The mean nearest-neighbour distance, minimum optical phonon frequency and maximum zone-centre phonon frequency without LO shift of crystals of two elements, as calculated

Here are 21 crystals of two elements with their mean nearest-neighbour distance, minimum optical phonon frequency and maximum zone-centre phonon frequency without LO shift, calculated with r2SCAN using the unnamed plane-wave code.

<table>
<tr><th>crystal</th><th>structure</th><th>mean nearest-neighbour distance (Å)</th><th>min. optical phonon at Γ (cm⁻¹)</th><th>max. phonon at Γ, no LO shift (cm⁻¹)</th></tr>
<tr><td>TiGa3</td><td>Cu3Au type</td><td>2.793</td><td>146.48</td><td>249</td></tr>
<tr><td>Ge2Sn</td><td>P-3m1</td><td>2.542</td><td>45.62</td><td>261</td></tr>
<tr><td>Re2W3</td><td>R-3m</td><td>2.692</td><td>122.65</td><td>185</td></tr>
<tr><td>Au5Sn</td><td>R32</td><td>2.930</td><td>33.80</td><td>133</td></tr>
<tr><td>Ge3As4</td><td>P6_3/m</td><td>2.468</td><td>-130.12</td><td>279</td></tr>
<tr><td>La2O3</td><td>Ia-3</td><td>2.420</td><td>75.56</td><td>512</td></tr>
<tr><td>LaPd3</td><td>Cu3Au type</td><td>2.971</td><td>94.24</td><td>150</td></tr>
<tr><td>Th2Ga</td><td>I4/mcm</td><td>3.104</td><td>47.28</td><td>158</td></tr>
<tr><td>TaZn2</td><td>cubic Laves</td><td>2.632</td><td>105.31</td><td>338</td></tr>
<tr><td>CdSe</td><td>P4_2/mnm</td><td>2.630</td><td>11.40</td><td>191</td></tr>
<tr><td>OsSi</td><td>P2_13</td><td>2.374</td><td>124.94</td><td>478</td></tr>
<tr><td>Al2O3</td><td>P-4m2</td><td>1.934</td><td>-273.69</td><td>822</td></tr>
<tr><td>ZrW2</td><td>cubic Laves</td><td>2.853</td><td>141.36</td><td>257</td></tr>
<tr><td>Si3Ge</td><td>R3m</td><td>2.369</td><td>100.85</td><td>500</td></tr>
<tr><td>FeSb2</td><td>Pnnm</td><td>2.565</td><td>93.94</td><td>288</td></tr>
<tr><td>GeS2</td><td>I-42d</td><td>2.228</td><td>101.54</td><td>404</td></tr>
<tr><td>MgTe</td><td>NiAs type</td><td>2.975</td><td>92.65</td><td>307</td></tr>
<tr><td>NbW2</td><td>CdI2 type</td><td>2.771</td><td>157.75</td><td>240</td></tr>
<tr><td>OsMo3</td><td>Pm-3n</td><td>2.558</td><td>88.43</td><td>270</td></tr>
<tr><td>HfO2</td><td>P4_2/mnm</td><td>2.087</td><td>96.37</td><td>801</td></tr>
<tr><td>RuSi</td><td>Pnma</td><td>2.436</td><td>131.91</td><td>428</td></tr>
</table>

Looking at mean nearest-neighbour distance, Th2Ga comes out highest at 3.104 Å and Al2O3 lowest at 1.934 Å. There is a tendency for a higher maximum zone-centre phonon frequency without LO shift to come with a smaller mean nearest-neighbour distance. MgTe and CdSe go the other way. The maximum zone-centre phonon frequency without LO shift is 307 cm⁻¹ for MgTe and 191 cm⁻¹ for CdSe, so higher for MgTe, but the mean nearest-neighbour distance of MgTe is larger, 2.975 Å against 2.630 Å.

About the phonon table: frequencies shown with a minus sign are imaginary, so the structure they belong to is not stable as given.